Using UPET 0.3.1 at the PET-MAD-S 1.6 level, I obtained the mean nearest-neighbour distance, formation energy and density of 18 crystals of space group R-3m, as listed below. The column of mean atomic mass needs no calculation, since the formula determines it.

| crystal | mean atomic mass (u) | mean nearest-neighbour distance (Å) | formation energy (eV/atom) | density (g/cm³) |
|---|---|---|---|---|
| Ti5C2N3 | 30.5 | 2.1287 | -1.66 | 5.2 |
| CaMgS2 | 32.1 | 2.6894 | -2.08 | 2.6 |
| ZrHgH6 | 37.2 | 1.9989 | 0.14 | 7.8 |
| ZnGeN2 | 41.5 | 2.0767 | 0.08 | 7.3 |
| Y2Ga5N7 | 44.6 | 2.1889 | -0.61 | 6.8 |
| Zr7C3N4 | 52.2 | 2.2973 | -1.63 | 6.9 |
| SnP3 | 52.9 | 2.3422 | -0.02 | 4.2 |
| K4CdAs2 | 59.8 | 2.9941 | -0.57 | 2.6 |
| Ta2Nb3C5 | 70.1 | 2.2355 | -0.71 | 10.3 |
| MgSiSb2 | 74.0 | 2.8297 | 0.06 | 5.1 |
| Ag2BrCl | 82.8 | 2.8148 | -0.59 | 6.0 |
| Ag4AsH | 84.6 | 2.2586 | 0.27 | 8.8 |
| BaSr4 | 97.6 | 4.3094 | 0.01 | 2.8 |
| LiHg | 103.8 | 2.8700 | -0.26 | 8.8 |
| ZrZn2AuPd4 | 105.6 | 2.6957 | -0.53 | 11.1 |
| NaPb | 115.1 | 3.3644 | -0.18 | 6.6 |
| Pb2TeSe | 155.2 | 3.1545 | -0.60 | 8.0 |
| CuAu6 | 177.9 | 2.7999 | 0.00 | 17.4 |

In most cases, the crystal with the higher mean atomic mass also has the larger mean nearest-neighbour distance. One counterexample is ZrZn2AuPd4 compared with K4CdAs2. Its mean atomic mass is higher (105.6 u versus 59.8 u), while its mean nearest-neighbour distance is smaller (2.6957 Å versus 2.9941 Å). I find the largest mean nearest-neighbour distance for BaSr4 (4.3094 Å) and the smallest for ZrHgH6 (1.9989 Å).